For 6 crystals of space group I4/mcm, the table gives the lattice parameter a, density of states near the Fermi level, minimum optical phonon frequency and maximum zone-centre phonon frequency without LO shift as calculated in the unnamed plane-wave code at the PBE level.

```json
[
  {"crystal": "SrRuO3", "a (Å)": 5.56, "DOS within 0.2 eV of the Fermi level (states/eV per atom)": 0.45, "min. optical phonon at Γ (cm⁻¹)": -111.05, "max. phonon at Γ, no LO shift (cm⁻¹)": 624.5},
  {"crystal": "MnSi2", "a (Å)": 5.68, "DOS within 0.2 eV of the Fermi level (states/eV per atom)": 0.62, "min. optical phonon at Γ (cm⁻¹)": 125.97, "max. phonon at Γ, no LO shift (cm⁻¹)": 410.1},
  {"crystal": "MnGe2", "a (Å)": 5.95, "DOS within 0.2 eV of the Fermi level (states/eV per atom)": 0.56, "min. optical phonon at Γ (cm⁻¹)": 123.05, "max. phonon at Γ, no LO shift (cm⁻¹)": 305.7},
  {"crystal": "MnSn2", "a (Å)": 6.64, "DOS within 0.2 eV of the Fermi level (states/eV per atom)": 0.56, "min. optical phonon at Γ (cm⁻¹)": 87.84, "max. phonon at Γ, no LO shift (cm⁻¹)": 211.4},
  {"crystal": "Na2Au", "a (Å)": 7.38, "DOS within 0.2 eV of the Fermi level (states/eV per atom)": 0.31, "min. optical phonon at Γ (cm⁻¹)": 64.58, "max. phonon at Γ, no LO shift (cm⁻¹)": 167.8},
  {"crystal": "Na2Hg", "a (Å)": 7.57, "DOS within 0.2 eV of the Fermi level (states/eV per atom)": 0.44, "min. optical phonon at Γ (cm⁻¹)": 32.01, "max. phonon at Γ, no LO shift (cm⁻¹)": 142.1}
]
```

The density of states near the Fermi level and the minimum optical phonon frequency tend to rise together: a higher density of states near the Fermi level usually comes with a higher minimum optical phonon frequency. SrRuO3 and Na2Au go against this tendency. SrRuO3 has the higher density of states near the Fermi level (0.45 states/eV per atom against 0.31 states/eV per atom), yet its minimum optical phonon frequency is lower: -111.05 cm⁻¹ against 64.58 cm⁻¹. Of all entries, MnSi2 has the highest density of states near the Fermi level (0.62 states/eV per atom) and Na2Au the lowest density of states near the Fermi level (0.31 states/eV per atom). For the 3 entries that contain manganese, the mean density of states near the Fermi level comes to 0.58 states/eV per atom. The other entries average 0.40 states/eV per atom.

Negative values in the phonon table mark imaginary frequencies. Such a frequency shows that the structure, as given, is not stable.